A table of Debye temperature, elastic constant C13, volume per atom and elastic constant C33 for crystals of space group P3m1 that contain selenium

Here we summarize PET-OMAD-S calculations in UPET 0.3.1 of the Debye temperature, elastic constant C13, volume per atom and elastic constant C33 for 15 crystals of space group P3m1 that contain selenium.

| crystal | elastic Debye temperature (K) | C13 (GPa) | volume per atom (Å³) | C33 (GPa) |
|---|---|---|---|---|
| GeSn2Te2Se | 197.6 | 28 | 27.77 | 48.92 |
| CdHgTeSe | 144.0 | 31 | 31.37 | 74.32 |
| Mg4TeSe2S | 211.2 | 32 | 26.82 | 65.73 |
| MgCd3TeSe3 | 177.5 | 33 | 29.26 | 76.37 |
| BeCd2Te2Se | 169.7 | 34 | 28.18 | 100.01 |
| MgZnSe2 | 236.3 | 36 | 24.25 | 92.76 |
| HgCdSe2 | 153.5 | 36 | 28.47 | 80.45 |
| Cd2HgSe3 | 162.9 | 37 | 28.36 | 78.21 |
| Mg3Cd3Se5S | 197.6 | 37 | 26.55 | 75.50 |
| ZnHg3Se4 | 160.3 | 37 | 27.13 | 92.93 |
| Zn3Be3Se5S | 350.4 | 37 | 19.12 | 153.38 |
| ZnHgSe2 | 188.9 | 38 | 25.43 | 101.07 |
| Cd2Hg2SeS3 | 171.3 | 41 | 25.86 | 89.25 |
| Zn2Hg2SeS3 | 213.2 | 45 | 22.90 | 119.97 |
| CdSn2Se2S | 213.1 | 50 | 24.03 | 78.13 |

Of all the crystals listed, CdHgTeSe has the largest volume per atom (31.37 Å³) and Zn3Be3Se5S the smallest (19.12 Å³). Crystals with a higher Debye temperature mostly have a smaller volume per atom, though the trend is not strict. Compare MgCd3TeSe3 and ZnHg3Se4. The Debye temperature is higher for MgCd3TeSe3 (177.5 K against 160.3 K), but the volume per atom of MgCd3TeSe3 is larger (29.26 Å³ against 27.13 Å³), contrary to the trend. Crystals that contain zinc, 5 in this table, average 23.77 Å³ in volume per atom, while the others average 27.67 Å³.